Minimum direct gaps in a set of crystals of space group I-4

Listed here are 13 crystals of space group I-4 with their minimum direct gaps, calculated at the LDA level using Quantum ESPRESSO 7.5. All structures had first been relaxed using PBEsol. I obtained the mean atomic mass from the formula, not from the calculations.

```
crystal	minimum direct gap (eV)	mean atomic mass (u)
LiSiBSe4	2.544	52
GaInCu2S4	0.293	55
ZnAg2SiS4	1.563	55
Zn5Te4Se	1.062	92
BeTeO4	2.926	33
AlAsO4	4.336	28
BeSeO4	4.333	25
Li2ZnSiS4	3.254	29
ScAl2GaN4	3.331	28
LiSiBO4	6.956	16
Zr2SiGeO8	4.189	34
AlGaCu2Se4	0.408	67
BeSO4	7.064	18
```

The table shows a general trend of lower mean atomic masses in crystals with larger minimum direct gaps. Zn5Te4Se does not fit this tendency: its minimum direct gap is larger than that of GaInCu2S4 (1.062 eV against 0.293 eV), yet its mean atomic mass is higher (92 u against 55 u).

Another case I found runs against the trend as well. For Zr2SiGeO8 the minimum direct gap is 4.189 eV and for Li2ZnSiS4 it is 3.254 eV, so Zr2SiGeO8 has the larger minimum direct gap. Even so, the mean atomic mass of Zr2SiGeO8, 34 u, is higher than that of Li2ZnSiS4, 29 u. Each step down the group in BeSO4 7.064 eV, BeSeO4 4.333 eV, BeTeO4 2.926 eV brings a decrease in minimum direct gap. Averaged over the 6 crystals that contain oxygen, the minimum direct gap is 4.967 eV. For the rest of the table, the mean is 1.779 eV.